# Elastic constant C12, minimum optical phonon frequency and band gap across a set of crystals of space group I-4m2 that contain sulfur

Using VASP 6.6.1 with PBEsol, the elastic constant C12, minimum optical phonon frequency and band gap were calculated for 7 crystals of space group I-4m2 that contain sulfur, and the results are collected in the table below.

| crystal | C12 (GPa) | min. optical phonon at Γ (cm⁻¹) | band gap (eV) |
|---|---|---|---|
| LaAlS3 | 58.5 | 26.91 | 0.4 |
| MgHg2S3 | 38.7 | 25.58 | 0.5 |
| ZnCd2Te2S | 28.0 | 36.81 | 0.6 |
| Cd3Se2S | 34.9 | 39.69 | 0.6 |
| Zn4CdSe3S2 | 34.4 | 42.25 | 1.2 |
| Zn2BeSeS2 | 35.6 | 73.63 | 2.3 |
| Mg3Se2S | 30.4 | 67.56 | 2.7 |

Of the crystals in the table, Zn2BeSeS2 has the highest minimum optical phonon frequency, at 73.63 cm⁻¹, and MgHg2S3 has the lowest minimum optical phonon frequency, at 25.58 cm⁻¹. There is a general tendency for the minimum optical phonon frequency and the band gap to rise together, so a higher minimum optical phonon frequency usually comes with a larger band gap. LaAlS3 and MgHg2S3 go against this tendency. LaAlS3 has the higher minimum optical phonon frequency of the two (26.91 cm⁻¹ against 25.58 cm⁻¹), but its band gap (0.4 eV) is smaller than that of MgHg2S3 (0.5 eV).